**Results for crystals that contain indium: mean nearest-neighbour distance and formation energy**

We calculated mean nearest-neighbour distance and formation energy for 14 crystals that contain indium with PBEsol. The unnamed code was used for all runs. The results are listed below.

| crystal | structure | mean nearest-neighbour distance (Å) | formation energy (eV/atom) |
|---|---|---|---|
| In4Se5S | P1 | 2.553 | −0.5047 |
| InAuS2 | I-42d | 2.479 | −0.2968 |
| AlGa2In3AsN5 | P3m1 | 2.051 | −0.1806 |
| Cs2InAgBr5Cl | I4mm | 2.880 | −1.3165 |
| InP | NiAs type | 2.745 | 0.0329 |
| Ta7In | Im-3m | 2.854 | 0.0650 |
| InNi2SbO6 | R3 | 2.017 | −1.1912 |
| Ga3InSbAs3 | Cm | 2.497 | −0.2039 |
| In4Te3 | R-3m | 3.049 | −0.2455 |
| Ga2In2TeSe3 | Fmm2 | 2.651 | −0.4086 |
| Ga2InCuTe4 | I-42m | 2.644 | −0.0945 |
| Ti12GaIn2Sn | P-6m2 | 2.850 | −0.2605 |
| AlGaIn3Sb5 | R3m | 2.730 | −0.0739 |
| Ca2In3As3 | P4mm | 2.968 | −0.4643 |

For these crystals, the mean nearest-neighbour distance and the formation energy appear unrelated. Ta7In has the highest formation energy in the table, at 0.0650 eV/atom. Cs2InAgBr5Cl has the lowest, at −1.3165 eV/atom. Compare Cs2InAgBr5Cl (mean nearest-neighbour distance 2.880 Å, formation energy −1.3165 eV/atom) with Ta7In (mean nearest-neighbour distance 2.854 Å, formation energy 0.0650 eV/atom). The mean nearest-neighbour distances are close, the formation energies clearly differ.